The mean nearest-neighbour distance and density of 12 crystals that contain oxygen are shown below. They were computed with the chgnet package at the CHGNet 0.3.0+D3(BJ) level. The mean atomic mass depends only on the formula. The calculations do not affect it.

| crystal | structure | mean nearest-neighbour distance (Å) | density (g/cm³) | mean atomic mass (u) |
|---|---|---|---|---|
| Bi2S2O | P4/nmm | 2.511 | 7.90 | 99.62 |
| CeO2 | fluorite | 2.354 | 7.12 | 57.37 |
| Ba2TiPbO6 | Fm-3m | 2.187 | 7.23 | 62.57 |
| MgCdSnO3 | P4mm | 2.127 | 6.10 | 50.57 |
| Ca2ScVO6 | I4/m | 2.014 | 3.90 | 27.20 |
| LiCoO2 | R-3m | 1.968 | 5.10 | 24.47 |
| Ga2O3 | R-3c | 1.939 | 6.32 | 37.49 |
| NaLi3Ta2Nb2O12 | Cm | 1.912 | 4.38 | 39.18 |
| GeO2 | C2/c | 1.745 | 3.92 | 34.88 |
| SiO2 | P3_221 | 1.623 | 2.62 | 20.03 |
| NaNO3 | R-3c | 1.493 | 2.27 | 17.00 |
| AuHO | Aem2 | 1.360 | 9.60 | 71.33 |

Among these crystals, the density is highest for AuHO and lowest for NaNO3. The values are 9.60 g/cm³ and 2.27 g/cm³. The table shows a tendency. The higher the mean atomic mass, the higher the density, in most cases. GeO2 and LiCoO2 are an exception. GeO2 has the higher mean atomic mass (34.88 u against 24.47 u). Yet its density is lower, at 3.92 g/cm³ against 5.10 g/cm³. The lower density of GeO2 compared with LiCoO2 comes from the space its atoms occupy. The volume per atom is 14.781 Å³ for GeO2 and 7.972 Å³ for LiCoO2. This outweighs the heavier atoms of GeO2.